## Change in volume per atom and substitution energy of gallium-doped crystals that contain carbon

The table lists change in volume per atom and substitution energy for 10 gallium-doped crystals that contain carbon, calculated with MACE-MPA-0 in MACE.

```
crystal	crystal structure	defect	change in volume (%)	substitution energy (eV)
MoSiC	I4mm	Ga-doped, cell of 27 atoms	2.501	-0.84
HfSiC2	R3m	Ga-doped, cell of 28 atoms	1.476	0.62
SiC	zinc blende	Ga-doped, cell of 32 atoms	1.271	1.46
Si3GeC2	I-4m2	Ga-doped, cell of 30 atoms	0.903	0.83
Si4Ge3C	R3m	Ga-doped, +3% biaxial strain in the (111) plane, cell of 32 atoms	0.738	-0.07
VSiC2	P3m1	Ga-doped, cell of 48 atoms	0.658	0.94
Ta3AlC2	P6_3/mmc	Ga-doped, cell of 48 atoms	-0.036	0.24
SiGe6C	P3m1	Ga-doped, cell of 32 atoms	-0.272	0.07
SnGeSiC	P6_3mc	Ga-doped, cell of 32 atoms	-0.297	0.31
Y3TlC	Pm-3m	Ga-doped, cell of 40 atoms	-0.537	-0.01
```

Of all entries, Ga-doped SiC has the highest substitution energy, 1.46 eV, and Ga-doped MoSiC the lowest, -0.84 eV. The values of substitution energy and change in volume per atom in the table are not related in a clear way.